Calculated band gaps for a set of crystals of space group Cm that contain sulfur

For 7 crystals of space group Cm that contain sulfur, band gaps were calculated with PBE+D3(BJ) in GPAW 26.7.0 and are tabulated below. Geometries come from an earlier relaxation with r2SCAN. The column of mean atomic mass follows directly from each formula.

```
crystal,band gap (eV),mean atomic mass (u)
Cd4TeSe2S,0.3,95.91
Mg3CdSe2S2,2.3,50.92
Cd5HgS6,0.8,79.58
Cd2SeS,0.8,83.96
Cd5PbS6,1.1,80.13
Zn3CdHg2S6,0.7,75.17
Mg3CdS4,2.7,39.20
```

The band gap is largest for Mg3CdS4, at 2.7 eV, and smallest for Cd4TeSe2S, at 0.3 eV. Crystals with a larger band gap mostly have a lower mean atomic mass. Counter to this, the mean atomic mass of Cd5PbS6 (80.13 u) is higher than that of Zn3CdHg2S6 (75.17 u), although Cd5PbS6 has the larger band gap (1.1 eV against 0.7 eV).